The table lists 13 crystals that contain tungsten with their minimum optical phonon frequency, maximum zone-centre phonon frequency without LO shift and Debye temperature. All values were calculated with PBEsol in the unnamed plane-wave code.

| crystal | min. optical phonon at Γ (cm⁻¹) | max. phonon at Γ, no LO shift (cm⁻¹) | elastic Debye temperature (K) |
|---|---|---|---|
| WMo3N4 (P6_3mc) | 16.7 | 658 | 698.68 |
| MgWN2 (P6_3/mmc) | 91.2 | 791 | 696.79 |
| VCo2WSi2 (Pmc2_1) | 121.1 | 478 | 540.43 |
| Ni8W (I4/mmm) | 151.7 | 299 | 459.28 |
| WMoO6 (Amm2) | 74.9 | 968 | 458.60 |
| Ir3WO8 (Immm) | 125.6 | 775 | 419.25 |
| W2SiGe (P-6m2) | 145.1 | 437 | 403.66 |
| NbW4Mo (C2/m) | 153.0 | 272 | 393.31 |
| HfWSi (Ima2) | 108.6 | 423 | 381.47 |
| VW3 (Cmmm) | 98.8 | 276 | 373.85 |
| TaW3Mo (Fmm2) | 75.3 | 237 | 363.71 |
| Ta3W5 (Im-3m) | 142.6 | 212 | 319.75 |
| HfWSi (P3m1) | 110.3 | 429 | 223.88 |

Crystals with a higher maximum zone-centre phonon frequency without LO shift tend to have a higher Debye temperature as well. The rule is not strict. Compare HfWSi (P3m1) and NbW4Mo. The maximum zone-centre phonon frequency without LO shift of HfWSi (P3m1) is higher, at 429 cm⁻¹ against 272 cm⁻¹. Yet its Debye temperature is lower: 223.88 K against 393.31 K.